### Crystals that contain oxygen: band gap and maximum atomic spin moment

In this section we compare 12 crystals that contain oxygen. With PBEsol+U in SIESTA, we calculate their band gap and maximum atomic spin moment, which the table lists. We first relax all structures with PBEsol and then carry out the calculations on them. Unlike the other columns, the mean atomic mass is not a calculated result but follows from the formula.

```
crystal,structure,band gap (eV),mean atomic mass (u),max. spin moment of an atom (μB)
ZnCr2O4,I4_1/amd,2.471,33,2.772
CaMnO3,R-3,2.373,29,2.849
BaSrMnWO6,F-43m,1.036,56,4.481
YTiAl2O6,I-42m,1.820,29,0.928
MgMnO3,R-3,2.615,25,2.829
CaCr2O4,I4_1/amd,2.807,30,2.770
MgCr2O4,I4_1/amd,2.596,27,2.767
CrSnO4,Cmmm,0.000,39,2.342
MnZnO3,R-3,2.262,34,2.843
Ba2MnHgO4,P4/mmm,0.569,74,2.805
Cr2O3,R-3c,2.602,30,2.658
MnSnO3,R-3,0.790,44,4.543
```

The largest band gap we find is that of CaCr2O4, 2.807 eV, and the smallest band gap is that of CrSnO4, 0.000 eV. Crystals with a higher mean atomic mass tend to have a smaller band gap. ZnCr2O4 does not follow this trend. Its mean atomic mass is higher than that of YTiAl2O6 (33 u against 29 u), but its band gap is larger (2.471 eV against 1.820 eV).